Calculated shear modulus and formation energy of crystals of space group R-3m

The table lists the shear modulus and formation energy of 17 crystals of space group R-3m, calculated with LDA in SIESTA.

| crystal | shear modulus (GPa) | formation energy (eV/atom) |
|---|---|---|
| Sc2CN | 105 | -1.419 |
| BaZrN2 | 101 | -1.751 |
| PbSnS2 | 37 | -0.626 |
| NbInS4 | 37 | -0.851 |
| Ag3Au2 | 34 | -0.032 |
| LiAgH2 | 32 | -0.220 |
| BeAu | 31 | 0.088 |
| CdPbSe2 | 30 | -0.538 |
| InAgO2 | 29 | -1.288 |
| AlAu | 28 | -0.338 |
| Sc2Te2Se | 28 | -1.413 |
| Bi2Te2Se | 25 | -0.304 |
| GaS | 24 | -0.752 |
| Zn3CdCl8 | 14 | -1.319 |
| LiAgCl2 | 14 | -1.317 |
| CaCN2 | 13 | -1.185 |
| LiAu3O2 | 6 | -0.558 |

No trend links the formation energy to the shear modulus among the listed crystals. Of the listed crystals, 3 contain nitrogen. Their mean shear modulus is 73 GPa, against 26 GPa for the remainder.